## Table of elastic constant C33, volume per atom and elastic constant C44 for crystals of space group I-4m2

Below are the elastic constant C33, volume per atom and elastic constant C44 for 9 crystals of space group I-4m2. I obtained every value from SevenNet-0+D3(BJ) calculations run in SevenNet 0.13.0.

| crystal | C33 (GPa) | volume per atom (Å³) | C44 (GPa) |
|---|---|---|---|
| In3As2P | 77 | 27.29 | 24.8 |
| Be4CdSe5 | 99 | 18.81 | 25.1 |
| LaTaSi2O8 | 390 | 11.86 | 49.7 |
| Lu2AsPO8 | 341 | 12.01 | 65.1 |
| ScTaGe2O8 | 417 | 11.38 | 69.0 |
| Sc2AsPO8 | 353 | 11.17 | 69.1 |
| ScTaSiGeO8 | 425 | 10.95 | 76.6 |
| HfSi2SnO8 | 443 | 10.89 | 88.0 |
| ScTaSi2O8 | 439 | 10.49 | 89.7 |

Among these results, ScTaSi2O8 has the smallest volume per atom (10.49 Å³) and In3As2P the largest volume per atom (27.29 Å³). On the whole, a lower elastic constant C44 is mostly found in the crystals whose volume per atom is larger. The trend does not hold for Lu2AsPO8 and LaTaSi2O8. Although the volume per atom of Lu2AsPO8 is larger (12.01 Å³ compared with 11.86 Å³), its elastic constant C44 of 65.1 GPa is higher than the 49.7 GPa of LaTaSi2O8. Averaged over the 4 crystals that contain scandium, the volume per atom is 11.00 Å³. For the rest it is 16.17 Å³.